The table lists the formation energy and volume per atom of 11 crystals of three elements, calculated with PBE in the unnamed code. No calculation enters the mean atomic mass, which the formula alone fixes.

\begin{tabular}{lrrr}
\hline
crystal & mean atomic mass (u) & formation energy (eV/atom) & volume per atom (Å³) \\
\hline
ZnCdSb4 (F222) & 111 & 0.005 & 30.614 \\
HfTiSi2 (Pmmm) & 71 & -0.465 & 16.131 \\
Lu2Ga8Co (P4/mmm) & 88 & -0.450 & 17.629 \\
MoSnS4 (Imma) & 57 & -0.429 & 23.298 \\
TaWTe8 (P422) & 139 & -0.094 & 30.346 \\
Ti4Mo4C5 (Cm) & 49 & -0.519 & 12.105 \\
ZrHf3O8 (P-1) & 63 & -3.401 & 11.435 \\
AlCu6Sn (Pmm2) & 66 & -0.078 & 13.563 \\
In3Sb2As (C222\_1) & 110 & -0.151 & 34.077 \\
HfSnO4 (Pmmn) & 60 & -2.431 & 11.683 \\
FeNi4Au2 (R-3m) & 98 & 0.205 & 13.427 \\
\hline
\end{tabular}

Where the volume per atom is larger, the mean atomic mass is usually higher too. MoSnS4 and FeNi4Au2 run against this tendency: MoSnS4 has the larger volume per atom (23.298 Å³ against 13.427 Å³), yet its mean atomic mass is lower, 57 u against 98 u. Averaged over the 3 crystals that contain hafnium, the volume per atom is 13.083 Å³, against 21.882 Å³ for the rest.

Volumes from PBE tend to be slightly above measured values, which makes densities slightly too low.